Calculated electron affinity, ionisation energy and minimum direct gap of sheets that contain selenium

Each row gives the calculated electron affinity, ionisation energy and minimum direct gap of one of 7 sheets that contain selenium (HSE06, VASP). The crystal structures were relaxed beforehand with PBE+D3(BJ).

| crystal | form | electron affinity (eV) | ionisation energy (eV) | minimum direct gap (eV) |
|---|---|---|---|---|
| PtSe2 | single layer | 4.21 | 6.12 | 2.3 |
| GaSe | turned 180°, Se over Se | 3.54 | 6.11 | 2.6 |
| HfSe2 | 4 layers | 4.90 | 5.93 | 2.2 |
| Bi2Se3 | 3 layers | 5.02 | 5.81 | 0.8 |
| P2Se3 | 3 layers | 3.46 | 5.79 | 2.5 |
| Bi2Te2Se | parallel, Te over Te | 4.39 | 5.48 | 1.3 |
| Sb2Se3 | 4 layers | 4.12 | 5.36 | 1.3 |

In most pairs of crystals, the one with the larger minimum direct gap has the smaller electron affinity. Compare HfSe2 and Sb2Se3: the minimum direct gap is 2.2 eV against 1.3 eV, so larger for HfSe2, but the electron affinity of HfSe2, 4.90 eV, is larger than the 4.12 eV of Sb2Se3. The largest electron affinity belongs to Bi2Se3 (5.02 eV), the smallest to P2Se3 (3.46 eV).